### Formation energy, elastic constant C33, lattice parameter a and elastic constant C11, crystals of space group I-42d

The table lists formation energy, elastic constant C33, lattice parameter a and elastic constant C11 for 6 crystals of space group I-42d. All values are calculated with MACE-MPA-0+D3(BJ) in MACE.

| crystal | formation energy (eV/atom) | C33 (GPa) | a (Å) | C11 (GPa) |
|---|---|---|---|---|
| NaAlSe2 | -1.0459 | 26.7 | 6.6891 | 80.08 |
| LiGaSe2 | -0.9379 | 57.9 | 5.7722 | 56.41 |
| AlAgSe2 | -0.5882 | 60.5 | 6.0449 | 76.26 |
| Ga2GeS | -0.3139 | 74.5 | 5.6520 | 95.76 |
| Mg2GeO4 | -2.5099 | 121.8 | 7.1387 | 103.74 |
| Hf2AlPt2Sb | -0.9429 | 230.0 | 6.2537 | 231.80 |

Hf2AlPt2Sb tops the table in elastic constant C11 with 231.80 GPa, and LiGaSe2 comes last with 56.41 GPa. Mostly, a crystal with a higher elastic constant C11 also has a higher elastic constant C33. For NaAlSe2 the elastic constant C11 is higher than for LiGaSe2 (80.08 GPa, 56.41 GPa), but the elastic constant C33 is lower (26.7 GPa, 57.9 GPa).